Here we collect 13 point defects in crystals that contain sulfur and list their defect formation energy, maximum shift of a host atom and outward shift of the neighbours. All values were calculated with PBE, using VASP.

| crystal | crystal structure | defect | defect formation energy (eV) | max. shift of a host atom (Å) | mean outward shift of neighbours (Å) |
|---|---|---|---|---|---|
| KSbS2 | C2/c | Sb vacancy, cell of 31 atoms | 2.35 | 1.30 | 1.1 |
| CdZnS2 | P3m1 | S vacancy (next to 3 Cd and 1 Zn), cell of 35 atoms | 1.90 | 0.58 | −0.3 |
| Cd6Te2SeS3 | P3m1 | Cd vacancy (site 5 of 6), cell of 35 atoms | 2.84 | 0.32 | 0.0 |
| CoSbS | P2_13 | S-on-Co antisite, cell of 24 atoms | 2.19 | 0.28 | 0.2 |
| GaInCu2S4 | I-4 | In-on-Cu antisite (site 1 of 2), cell of 32 atoms | 2.14 | 0.27 | 0.3 |
| ZnCd5Se5S | P3m1 | Cd vacancy (site 3 of 5), cell of 35 atoms | 3.20 | 0.24 | −0.2 |
| CuAgAs2S2 | Pmn2_1 | Ag vacancy, cell of 23 atoms | 0.21 | 0.23 | −0.2 |
| ZrHfPtS6 | – | S-on-Pt antisite, sheet, cell of 36 atoms | 2.13 | 0.23 | 0.1 |
| RbCu4S3 | P4/mmm | Cu vacancy, cell of 31 atoms | 0.26 | 0.16 | 0.0 |
| Pb2TeS | R-3m | Te vacancy, cell of 27 atoms | 2.03 | 0.14 | −0.1 |
| NbPS | Immm | S-on-P antisite, cell of 30 atoms | 0.46 | 0.11 | 0.0 |
| ZnCd3SeS3 | P3m1 | Se-on-S antisite (site 2 of 3), cell of 32 atoms | 0.12 | 0.11 | 0.1 |
| Zn5Se2S3 | Cm | S-on-Se antisite (site 2 of 2), cell of 30 atoms | −0.24 | 0.09 | −0.1 |

As a rule, the crystals with a larger maximum shift of a host atom also have a higher defect formation energy, though the rule is not strict. A counterexample is the S vacancy in CdZnS2, which has a larger maximum shift of a host atom than the Cd vacancy in ZnCd5Se5S (0.58 Å against 0.24 Å) and still a defect formation energy that is lower (1.90 eV against 3.20 eV). The defect energies assume neutral defects and atoms exchanged with the pure elements.